**Table of volume per atom and Young's modulus for crystals that contain selenium**

PET-OMat-S+D3(BJ) calculations in UPET give the volume per atom and Young's modulus of the 13 crystals that contain selenium listed here.

| crystal | volume per atom (Å³) | Young's modulus (GPa) |
|---|---|---|
| PtSnSe2S2 (C2/m) | 22.268 | 56.38 |
| Sb4Te3Se3 (C2/m) | 29.008 | 52.19 |
| InSb3Te3Se3 (Pm) | 28.512 | 49.17 |
| Mg5Zn3Te2Se6 (P1) | 26.191 | 44.19 |
| SiSnSe2S2 (Pm) | 22.253 | 49.47 |
| MgZnSe2 (R3m) | 24.260 | 52.76 |
| ZnCd3Se2S2 (Pmm2) | 25.299 | 48.47 |
| ZnCd3SeS3 (Pmm2) | 24.484 | 51.03 |
| GaSb3Te5Se (Pm) | 29.373 | 36.17 |
| Hf2Se3S (P-3m1) | 23.602 | 66.65 |
| Bi5SbTe7Se2 (P3m1) | 32.225 | 46.10 |
| W5Se4S6 (Cm) | 18.550 | 93.05 |
| Hg2SeS (P3m1) | 27.696 | 40.34 |

W5Se4S6 has the highest Young's modulus, 93.05 GPa, and GaSb3Te5Se the lowest, 36.17 GPa. Crystals with a higher Young's modulus mostly have a smaller volume per atom. One exception is Sb4Te3Se3. Its Young's modulus is higher than that of ZnCd3Se2S2, 52.19 GPa against 48.47 GPa, but its volume per atom is larger, 29.008 Å³ against 25.299 Å³. Similar Young's modulus does not mean similar volume per atom: InSb3Te3Se3 and SiSnSe2S2 have 49.17 GPa and 49.47 GPa, but 28.512 Å³ and 22.253 Å³. Whether each of these crystals can actually be made is not shown by such calculations, and some are known only on paper.